We have now calculated the basal-plane product of resistivity and mean free path and c-axis Drude plasma energy for 8 crystals of two elements, using r2SCAN in VASP 6.6.1, and the results are collected in the table. Before these calculations, we relaxed all structures with PBEsol. The mean atomic mass is not a calculated result. It follows directly from the formula.

| crystal | basal-plane product of resistivity and mean free path (×10⁻¹⁶ Ω m²) | mean atomic mass (u) | c-axis Drude plasma energy (eV) |
|---|---|---|---|
| Ca2N (R-3m) | 21.93 | 31.39 | 0.927 |
| TiS (P4/nmm) | 6.01 | 39.96 | 1.938 |
| ZrS (P4/nmm) | 6.76 | 61.64 | 3.333 |
| TiAl2 (I4/mmm) | 12.38 | 33.94 | 4.386 |
| CaLi (CsCl type) | 10.98 | 23.51 | 5.745 |
| TaAl2 (I4/mmm) | 9.05 | 78.30 | 6.765 |
| PtIr (P4/mmm) | 4.21 | 193.65 | 9.247 |
| RhRu (P4/mmm) | 3.75 | 101.99 | 9.804 |

On the whole, the mean atomic mass goes down as the basal-plane product of resistivity and mean free path goes up, although some crystals may not fit the trend. A case that breaks the pattern is TaAl2 next to TiS. Its basal-plane product of resistivity and mean free path is larger, 9.05 ×10⁻¹⁶ Ω m² compared with 6.01 ×10⁻¹⁶ Ω m², and still its mean atomic mass is higher, 78.30 u compared with 39.96 u. The basal-plane product of resistivity and mean free path is largest for Ca2N and smallest for RhRu, with values of 21.93 ×10⁻¹⁶ Ω m² and 3.75 ×10⁻¹⁶ Ω m².